Below are 14 single layers. Their density of states near the Fermi level and net spin moment per atom come from calculations with LDA in CP2K 2026.2. Before these calculations, the structures had been relaxed with a different method, rev-vdW-DF2.

```
crystal	DOS within 0.2 eV of the Fermi level (states/eV per atom)	net moment per atom (μB)
CoI2	1.2	0.35
TiCrTe4	0.4	0.42
CrBiS2Br2	0.3	0.50
CrPI	0.6	0.67
MnInPCl	0.6	0.74
TiMnS2Br2	0.5	0.80
MnNiSe2	0.5	0.82
MnNiTe2	0.6	0.88
TiMnSe3	0.6	0.93
MnPSe3	0.3	0.94
Fe2AsCl	0.4	1.24
Fe2PCl	0.6	1.25
MnOF	0.3	1.33
FeCl2	0.8	1.33
```

There is no clear trend between net spin moment per atom and density of states near the Fermi level in this set of crystals. The 3 crystals that contain iron have a mean net spin moment per atom of 1.27 μB. For the rest, the mean is 0.76 μB.